Density and maximum atomic spin moment for crystals of space group Cm: calculated values

For 7 crystals of space group Cm, we calculated density and maximum atomic spin moment with PBE as implemented in the unnamed plane-wave code, and the results are collected below. The mean atomic mass simply comes from the formula and is not an output of the calculations.

```
crystal	density (g/cm³)	max. spin moment of an atom (μB)	mean atomic mass (u)
Mn2PI	5.18	3.64	66.9
Mn2PBr	4.61	3.61	55.2
TaV2MoO8	5.49	1.36	42.2
Al3FeCo	5.06	1.45	39.1
V3MoO8	4.34	1.16	31.4
MgCuO2	4.14	0.59	30.0
TiV3O8	3.92	0.84	27.4
```

As a rule, crystals with a higher mean atomic mass here also have a larger maximum atomic spin moment, though not every pair follows it. The tendency does not hold for TaV2MoO8 and Al3FeCo. The mean atomic mass is 42.2 u for TaV2MoO8 and 39.1 u for Al3FeCo, while the maximum atomic spin moment is 1.36 μB and 1.45 μB respectively, so the maximum atomic spin moment of TaV2MoO8 is smaller. For the maximum atomic spin moment, the extremes are Mn2PI (3.64 μB) and MgCuO2 (0.59 μB).

The volumes here come from PBE, which usually makes them slightly larger than measured and the densities slightly too low.